The table gives density of states near the Fermi level and mean nearest-neighbour distance for 11 crystals of space group P-6m2, calculated with PBEsol in Quantum ESPRESSO 7.5.

| crystal | DOS within 0.2 eV of the Fermi level (states/eV per atom) | mean nearest-neighbour distance (Å) |
|---|---|---|
| Sc4CdPb | 1.397 | 2.9510 |
| HfNb3 | 1.347 | 2.9040 |
| ScTi6V | 1.124 | 2.8345 |
| Co3Pd | 0.978 | 2.4579 |
| CoCuPt2 | 0.959 | 2.6119 |
| ScV2N2Cl | 0.650 | 2.0597 |
| Zr2PbO3 | 0.552 | 2.3272 |
| Zr3Ta2C5 | 0.551 | 2.2901 |
| Sc2CuSiN4 | 0.472 | 1.9407 |
| MgCuO2 | 0.437 | 2.0163 |
| La2VMoN4 | 0.362 | 2.2112 |

Mean nearest-neighbour distance and density of states near the Fermi level tend to rise together in this table. An exception is Zr3Ta2C5. Its mean nearest-neighbour distance, 2.2901 Å, is larger than that of ScV2N2Cl, 2.0597 Å, but its density of states near the Fermi level, 0.551 states/eV per atom, is lower than the 0.650 states/eV per atom of ScV2N2Cl. Averaged over the 3 crystals that contain nitrogen, the density of states near the Fermi level is 0.495 states/eV per atom, against 0.918 states/eV per atom for the rest. At the ends of the density of states near the Fermi level range stand La2VMoN4, with 0.362 states/eV per atom, and Sc4CdPb, with 1.397 states/eV per atom.